Below are the volume per atom and effective electron mass of 13 crystals that contain aluminium. None of these numbers comes from experiment. They were all calculated in VASP 6.6.1 at the PBEsol level.

| crystal | structure | volume per atom (Å³) | electron mass (mₑ) |
|---|---|---|---|
| Sc3Al2InN6 | C2/m | 10.590 | 0.263 |
| ZnAlGa3CdO8 | R3m | 10.741 | 0.240 |
| Al3Ga4N7 | R3m | 10.986 | 0.219 |
| ZnAlInO4 | Imma | 11.105 | 0.251 |
| AlGa5N6 | Cm | 11.212 | 0.185 |
| YScAlN3 | C2/c | 11.449 | 0.296 |
| ScAlIn2O6 | P-6m2 | 11.884 | 0.272 |
| Al4Bi2O9 | Pbam | 11.932 | 0.565 |
| ScAlGaN3 | Cm | 11.974 | 0.273 |
| Zr2AlTlO6 | Amm2 | 17.769 | 0.821 |
| AlGa2InS6 | Cm | 19.753 | 0.165 |
| AlGa3In4P8 | P3m1 | 22.666 | 0.114 |
| Zn2AlCuTe4 | Aem2 | 27.469 | 0.097 |

Now compare volume per atom and effective electron mass. In this table there is no clear relation between them. Look at the 5 crystals that contain oxygen. On average their effective electron mass is 0.430 mₑ. For all the others it is 0.202 mₑ.

These results say nothing about whether each crystal can be made. A few of them are known only on paper.